Table of maximum gap near the Fermi level and maximum atomic spin moment, point defects in crystals that contain oxygen

Below are maximum gap near the Fermi level and maximum atomic spin moment of 8 point defects in crystals that contain oxygen. The values come from HSE06 calculations run in Quantum ESPRESSO 7.5. Structures were relaxed beforehand with PBEsol.

```
crystal,crystal structure,defect,max. gap near the Fermi level (eV),max. spin moment of an atom (μB)
ZrHfO4,P-4m2,"25% Ta, +1.2% biaxial strain in the (001) plane",4.3,0.4
CsIO3,R3m,"25% Si, −1.6% biaxial strain in the (0001) plane",4.3,0.3
Cs6CuAuO2,P-6m2,"O vacancy, cell of 29 atoms",1.7,0.0
SiO2,P3_221,16.7% B,6.2,0.3
SrO,rock salt,25% Ag,0.9,0.3
ZrHf2TiO8,Pm,12.5% N,1.5,0.6
TiSiO4,F-43m,"Al-doped, cell of 24 atoms",5.7,0.1
Ca6PtO8,Fm-3m,"O vacancy (6-fold site), cell of 29 atoms",2.7,0.0
```

Maximum gap near the Fermi level and maximum atomic spin moment show no clear relation in this table.